**Summary of mean nearest-neighbour distance, formation energy and band gap across crystals that contain sulfur**

Below are mean nearest-neighbour distance, formation energy and band gap of 8 crystals that contain sulfur. All values come from PBE calculations run in VASP.

<table>
<tr><th>crystal</th><th>mean nearest-neighbour distance (Å)</th><th>formation energy (eV/atom)</th><th>band gap (eV)</th></tr>
<tr><td>AgBiS (Pnma)</td><td>2.5512</td><td>−0.0649</td><td>0.000</td></tr>
<tr><td>GeS (rock salt)</td><td>2.7151</td><td>−0.2023</td><td>0.000</td></tr>
<tr><td>InTlCu2Se2S2 (C2)</td><td>2.4178</td><td>−0.3422</td><td>0.000</td></tr>
<tr><td>ZrSn3Te2S6 (Cm)</td><td>2.6387</td><td>−0.5323</td><td>0.000</td></tr>
<tr><td>Mg2Zn5Te6S (R3m)</td><td>2.6351</td><td>−0.5805</td><td>0.693</td></tr>
<tr><td>Zn3PbS4 (R3m)</td><td>2.4185</td><td>−0.6425</td><td>0.878</td></tr>
<tr><td>HfS2 (Pa-3)</td><td>2.5716</td><td>−1.2865</td><td>0.534</td></tr>
<tr><td>SrSO3 (P2_1/m)</td><td>1.7667</td><td>−2.1938</td><td>4.501</td></tr>
</table>

As a rule, though not without exceptions, a crystal with a higher formation energy has a smaller band gap. Not every pair follows this. For Mg2Zn5Te6S the formation energy is −0.5805 eV/atom, for HfS2 it is −1.2865 eV/atom, yet the band gap of Mg2Zn5Te6S, at 0.693 eV, is larger than the 0.534 eV of HfS2. Caveat: the calculations say nothing on whether all these crystals can be made, and some are paper crystals only.